A look at minimum direct gap and mean nearest-neighbour distance across crystals that contain sulfur

This table lists minimum direct gap and mean nearest-neighbour distance for 12 crystals that contain sulfur, all calculated with rev-vdW-DF2 in VASP.

| crystal | minimum direct gap (eV) | mean nearest-neighbour distance (Å) |
|---|---|---|
| ZnPbSeS (P6_3mc) | 1.19 | 2.5306 |
| W2Se3S (Cm) | 1.36 | 2.4794 |
| WMo2S6 (P3m1) | 1.52 | 2.4118 |
| SnPb4Te4S (R3m) | 0.53 | 3.1573 |
| Sn2S3O12 (R-3) | 2.80 | 1.5712 |
| Ga6Se5S (Cm) | 0.78 | 2.4431 |
| WMoS4 (Pmmn) | 1.46 | 2.4109 |
| Pb8SeS7 (Fmm2) | 1.03 | 2.7205 |
| In6TeSe2S3 (Cm) | 0.32 | 2.6091 |
| WMoTe3S (Imm2) | 0.41 | 2.6255 |
| Si3GeS8 (I-42m) | 1.32 | 2.1692 |
| HfPbSO2 (P4/mmm) | 1.52 | 2.3284 |

Of all the crystals listed, SnPb4Te4S comes out with the largest mean nearest-neighbour distance, 3.1573 Å, while Sn2S3O12 has the smallest, 1.5712 Å. Minimum direct gap and mean nearest-neighbour distance mostly pull in opposite directions in this table. It doesn't hold for WMo2S6 compared with Si3GeS8. Its minimum direct gap is larger (1.52 eV against 1.32 eV), yet its mean nearest-neighbour distance, at 2.4118 Å, is larger than that of Si3GeS8, at 2.1692 Å.